## Density of states near the Fermi level, band gap and mean nearest-neighbour distance for a set of crystals that contain gallium

This table holds calculated values of the density of states near the Fermi level, band gap and mean nearest-neighbour distance for 11 crystals that contain gallium, obtained with LDA in GPAW. The mean atomic mass is given by the formula and is not a calculated result. The band gaps here come from LDA, which usually underestimates them relative to measurement.

```
crystal       structure  DOS within 0.2 eV of the Fermi level (states/eV per atom)  mean atomic mass (u)  band gap (eV)  mean nearest-neighbour distance (Å)
TaGaRu2         Heusler                                                      0.058                 113.2          0.000                                 2.63
Ga2Au      antifluorite                                                      0.298                 112.1          0.000                                 2.62
GaGeSbSe4         I-4m2                                                      0.314                  82.9          0.000                                 2.66
ScGaCu2         Heusler                                                      0.327                  60.4          0.000                                 2.61
Li2GaPt           F-43m                                                      0.329                  69.7          0.000                                 2.57
GaSiGe2              P2                                                      0.358                  60.8          0.000                                 2.56
TiGaCu2         Heusler                                                      0.396                  61.2          0.000                                 2.55
GaP             WC type                                                      0.399                  50.3          0.000                                 2.57
AlGaCo2         Heusler                                                      0.570                  53.6          0.000                                 2.44
GaCo3N            Pm-3m                                                      0.899                  52.1          0.000                                 1.98
GaFe2As            P2_1                                                      1.107                  64.1          0.000                                 2.31
```

Where the density of states near the Fermi level is higher, the mean nearest-neighbour distance is mostly smaller. GaP and GaSiGe2 go against this tendency: GaP has the higher density of states near the Fermi level (0.399 states/eV per atom against 0.358 states/eV per atom), yet its mean nearest-neighbour distance is larger (2.57 Å against 2.56 Å). The mean nearest-neighbour distance ranges from 1.98 Å for GaCo3N to 2.66 Å for GaGeSbSe4.